Outward shift of the neighbours and maximum shift of a host atom computed for magnesium vacancies in crystals that contain selenium

The table lists the outward shift of the neighbours and maximum shift of a host atom of 6 magnesium vacancies in crystals that contain selenium, as calculated with r2SCAN in the unnamed code.

```
crystal	crystal structure	defect	mean outward shift of neighbours (Å)	max. shift of a host atom (Å)
Mg4ZnHgSe2S4	Cm	Mg vacancy (site 3 of 4), cell of 23 atoms	0.26	0.845
Mg2Zn3TeSe4	R3m	Mg vacancy (next to 1 Se and 3 Te), cell of 39 atoms	-0.23	0.269
MgCdSeS	P3m1	Mg vacancy, cell of 35 atoms	0.03	0.262
MgCdSe2	P3m1	Mg vacancy, cell of 35 atoms	-0.03	0.243
Mg2Cd3Te3Se2	Cm	Mg vacancy (next to 3 Se and 1 Te), cell of 29 atoms	-0.07	0.242
MgZnSe2	R-3m	Mg vacancy, cell of 27 atoms	0.09	0.106
```

No systematic connection between the maximum shift of a host atom and the outward shift of the neighbours can be made out from the values listed.